We compute the maximum zone-centre phonon frequency without LO shift and elastic constant C11 of 12 crystals of space group P3m1 with PET-OMat-S+D3(BJ), using UPET 0.3.1, and collect the results in the table. Calculations of this kind do not show whether all of these crystals can be made, and some of them exist only on paper.

```
crystal      max. phonon at Γ, no LO shift (cm⁻¹)  C11 (GPa)
BiSbS2                                      262.6         81
Zn2BrCl3                                    267.7         70
ZrPCl                                       352.6        109
Ga4Te2SeS                                   296.6         80
CaMg2BiAs                                   264.1         84
Bi5SbTe7Se2                                 164.8         67
AlGa2In3P6                                  438.0        122
LuCuAsI                                     258.5         55
GeSn4Se5S5                                  337.6        113
Ca2SbI                                      218.2         44
LuCuBiI                                     165.3         39
In8Te2Se3S3                                 253.3         62
```

The maximum zone-centre phonon frequency without LO shift ranges from 164.8 cm⁻¹ for Bi5SbTe7Se2 to 438.0 cm⁻¹ for AlGa2In3P6. Crystals with a higher elastic constant C11 mostly have a higher maximum zone-centre phonon frequency without LO shift as well. An exception is BiSbS2, whose elastic constant C11 of 81 GPa is higher than that of Zn2BrCl3 (70 GPa), while its maximum zone-centre phonon frequency without LO shift, 262.6 cm⁻¹, is lower than that of Zn2BrCl3, 267.7 cm⁻¹.